The table below lists the density of states near the Fermi level and Fermi velocity of 17 crystals that contain silver, as calculated with r2SCAN in VASP 6.6.1. The geometries were taken from an earlier relaxation carried out with PBE.

```
crystal   structure  DOS within 0.2 eV of the Fermi level (states/eV per atom)  mean Fermi velocity (×10⁵ m/s)
AgIr        WC type                                                       1.14                           3.179
TiCu2Ag       F-43m                                                       0.83                           3.205
AgW2      CdI2 type                                                       0.77                           4.360
CuAgIrRu       P3m1                                                       0.77                           4.711
Co2AgIr        P3m1                                                       0.73                           3.718
NiAgAsBr        R3m                                                       0.67                           3.177
LaNiAg        P-6m2                                                       0.66                           3.748
LaZnAg        P-6m2                                                       0.66                           4.487
AgMo3          Cmmm                                                       0.64                           5.898
CoCuAg2       P-6m2                                                       0.43                           6.510
AlCoAg         P3m1                                                       0.35                           5.652
Al2CuAg          Cm                                                       0.30                          10.358
AlAgTe2        R-3m                                                       0.27                           4.858
AlCu2Ag       F-43m                                                       0.26                          12.923
Al2CuAg        Imm2                                                       0.23                           9.337
GaAgAu2       P-6m2                                                       0.21                          11.518
AgSbTe2        R-3m                                                       0.19                           5.943
```

At one end of the range lies AgIr, whose density of states near the Fermi level of 1.14 states/eV per atom is the highest in the table. At the other end lies AgSbTe2, with 0.19 states/eV per atom. On the whole, a higher density of states near the Fermi level is accompanied by a lower Fermi velocity, though some exceptions occur.

If CuAgIrRu is compared with LaNiAg, the tendency is seen to be reversed. The density of states near the Fermi level of CuAgIrRu (0.77 states/eV per atom) is higher than that of LaNiAg (0.66 states/eV per atom), whereas its Fermi velocity (4.711 ×10⁵ m/s) is higher than that of LaNiAg (3.748 ×10⁵ m/s). A second departure from the trend is seen for CoCuAg2 and AlAgTe2. Here the higher density of states near the Fermi level is held by CoCuAg2, at 0.43 states/eV per atom as opposed to 0.27 states/eV per atom, whereas its Fermi velocity of 6.510 ×10⁵ m/s is higher than the value of 4.858 ×10⁵ m/s calculated for AlAgTe2. Averaged over the 3 crystals that contain iridium, the density of states near the Fermi level comes to 0.88 states/eV per atom, against 0.46 states/eV per atom for the crystals that do not.